Lattice parameter c, mean nearest-neighbour distance and lattice parameter b of crystals of space group P2/m that contain iodine

Let me start with what is in the table: 7 crystals of space group P2/m that contain iodine and their lattice parameter c, mean nearest-neighbour distance and lattice parameter b, each value from a GPAW calculation with PBEsol.

```
crystal      c (Å)  mean nearest-neighbour distance (Å)  b (Å)
MgInS2I       7.65                               2.5668   3.79
MgInSe2I      8.16                               2.6807   3.92
Na3Li3I2Cl4   9.69                               2.7207   4.00
MnGaSe2I      7.89                               2.5689   3.72
NaMgHI2       8.13                               2.6366   4.08
VCuI2F        7.67                               2.4122   3.86
MgInTe2I      8.92                               2.8646   4.15
```

On the whole, lattice parameter c and mean nearest-neighbour distance go up together, in the sense that crystals whose lattice parameter c is larger mostly have a larger mean nearest-neighbour distance. Not every pair fits. With 9.69 Å, Na3Li3I2Cl4 has a larger lattice parameter c than MgInTe2I (8.92 Å), and still its mean nearest-neighbour distance of 2.7207 Å is smaller than that of MgInTe2I, 2.8646 Å. Nothing in the table has a mean nearest-neighbour distance above that of MgInTe2I, 2.8646 Å, or below that of VCuI2F, 2.4122 Å.